Table of outward shift of the neighbours, defect formation energy and maximum shift of a host atom for a set of carbon vacancies in crystals that contain carbon

Here are 15 carbon vacancies in crystals that contain carbon with their outward shift of the neighbours, defect formation energy and maximum shift of a host atom. Every value was computed with PET-OMat-S, and the runs were done in UPET.

```
crystal     crystal structure                                                                                defect  mean outward shift of neighbours (Å)  defect formation energy (eV)  max. shift of a host atom (Å)
SiC3                      R3m  C vacancy (next to 4 C), −0.75% biaxial strain in the (0001) plane, cell of 27 atoms                                  0.24                          4.42                          0.355
Si5GeC4                  Imm2                                             C vacancy (site 2 of 2), cell of 29 atoms                                 -0.08                          3.32                          0.338
Si3C                     P3m1                                             C vacancy (site 1 of 2), cell of 31 atoms                                  0.27                          3.16                          0.718
SiC                      P3m1                                             C vacancy (site 4 of 5), cell of 39 atoms                                  0.06                          2.94                          0.057
SiSnC2                   P3m1                                             C vacancy (site 5 of 6), cell of 35 atoms                                  0.06                          2.20                          0.264
SnC                  wurtzite                                                           C vacancy, cell of 35 atoms                                 -0.03                          1.95                          0.035
Si2GeC                   Pmm2                                             C vacancy (site 3 of 3), cell of 31 atoms                                 -0.15                          1.87                          0.277
HfTi2CN2                 Imm2                                                           C vacancy, cell of 29 atoms                                  0.10                          1.54                          0.149
HfTiCN                    R3m                                                           C vacancy, cell of 27 atoms                                  0.10                          1.52                          0.143
TaMo2Si2C5               P3m1                                             C vacancy (site 4 of 5), cell of 39 atoms                                 -0.14                          1.34                          0.375
LaCI                        –                                                    C vacancy, sheet, cell of 23 atoms                                 -0.64                          1.27                          0.642
Ti2CN                    R-3m                                                           C vacancy, cell of 27 atoms                                  0.10                          0.94                          0.103
TiTa2C3                I4/mmm                                   C vacancy (next to 5 Ta and 1 Ti), cell of 29 atoms                                  0.08                          0.51                          0.090
GeSn2C                  P-4m2                                                           C vacancy, cell of 31 atoms                                 -0.11                         -1.63                          0.287
Si5PbC6                  P3m1                                             C vacancy (site 1 of 6), cell of 35 atoms                                  0.13                         -2.68                          0.138
```

Sorting by defect formation energy leaves the outward shift of the neighbours without a clear pattern. The outward shift of the neighbours spans from -0.64 Å for the C vacancy in LaCI up to 0.27 Å for the C vacancy in Si3C. We consider neutral defects only, with energies given for atoms exchanged with the pure elements.